## Calculated net spin moment per atom and density of states near the Fermi level of crystals of four elements

Listed here are 10 crystals of four elements together with their net spin moment per atom and density of states near the Fermi level. The calculations used r2SCAN as implemented in VASP 6.6.1. Geometries come from a prior relaxation with PBEsol.

```json
[
  {"crystal": "SrFeSiO2 (P4/mmm)", "net moment per atom (μB)": 0.51, "DOS within 0.2 eV of the Fermi level (states/eV per atom)": 0.355},
  {"crystal": "Co5PdSiGe2 (Amm2)", "net moment per atom (μB)": 0.60, "DOS within 0.2 eV of the Fermi level (states/eV per atom)": 0.360},
  {"crystal": "ZrTi2PbO6 (I-42m)", "net moment per atom (μB)": 0.20, "DOS within 0.2 eV of the Fermi level (states/eV per atom)": 0.362},
  {"crystal": "VMnS2O2 (Pm)", "net moment per atom (μB)": 0.68, "DOS within 0.2 eV of the Fermi level (states/eV per atom)": 0.363},
  {"crystal": "MnCo3Si3Pb (R3)", "net moment per atom (μB)": 0.30, "DOS within 0.2 eV of the Fermi level (states/eV per atom)": 0.555},
  {"crystal": "MnFe2Co3Ni2 (Pmmm)", "net moment per atom (μB)": 1.93, "DOS within 0.2 eV of the Fermi level (states/eV per atom)": 0.568},
  {"crystal": "MnCo3Sn3Pb (R3)", "net moment per atom (μB)": 0.73, "DOS within 0.2 eV of the Fermi level (states/eV per atom)": 0.572},
  {"crystal": "MnFeCo5Pt (Pmmm)", "net moment per atom (μB)": 1.95, "DOS within 0.2 eV of the Fermi level (states/eV per atom)": 0.585},
  {"crystal": "FeCo2Ni4Cu (Pmm2)", "net moment per atom (μB)": 1.13, "DOS within 0.2 eV of the Fermi level (states/eV per atom)": 0.588},
  {"crystal": "LaEuMn2O6 (P4/mmm)", "net moment per atom (μB)": 1.40, "DOS within 0.2 eV of the Fermi level (states/eV per atom)": 0.650}
]
```

Crystals with a higher density of states near the Fermi level mostly have a larger net spin moment per atom as well. The trend does not hold for ZrTi2PbO6 and SrFeSiO2. Although the density of states near the Fermi level of ZrTi2PbO6 is higher (0.362 states/eV per atom versus 0.355 states/eV per atom), its net spin moment per atom is smaller (0.20 μB versus 0.51 μB). A mean density of states near the Fermi level of 0.549 states/eV per atom holds for the 6 crystals that contain manganese, against 0.416 states/eV per atom for the rest.